This table contains 7 films with (010) faces together with their ionisation energy, electron affinity and band gap. None of the values were taken from elsewhere, since I calculated all of them with PBEsol in VASP.

```
crystal,crystal structure,film,ionisation energy (eV),electron affinity (eV),band gap (eV)
GeSnO4(010),P2_1/c,4.6 Å,8.19,6.16,2.0
Zn3HgS4(010),Cm,7.7 Å,6.04,4.06,2.0
Al2GaAs3(010),Imm2,18.1 Å,5.17,4.32,0.9
Ga3In2As5(010),Cm,8.2 Å,4.95,3.98,1.0
Ga4Sb3As(010),Cm,10.6 Å,4.60,4.13,0.5
SrCaCd4Sb4(010),C2/m,9.4 Å,4.05,3.35,0.7
Sr2ZrHfN4(010),C2/m,6.7 Å,2.73,1.74,1.0
```

At the top of the range for electron affinity is GeSnO4(010) with 6.16 eV, and at the bottom is Sr2ZrHfN4(010) with 1.74 eV. Crystals with a larger electron affinity mostly have a higher ionisation energy as well, though this is a tendency and not a strict rule. I noticed at least one case that does not fit. With 4.32 eV, the electron affinity of Al2GaAs3(010) is larger than the 4.06 eV of Zn3HgS4(010), but the ionisation energy of Al2GaAs3(010) is lower, at 5.17 eV against 6.04 eV.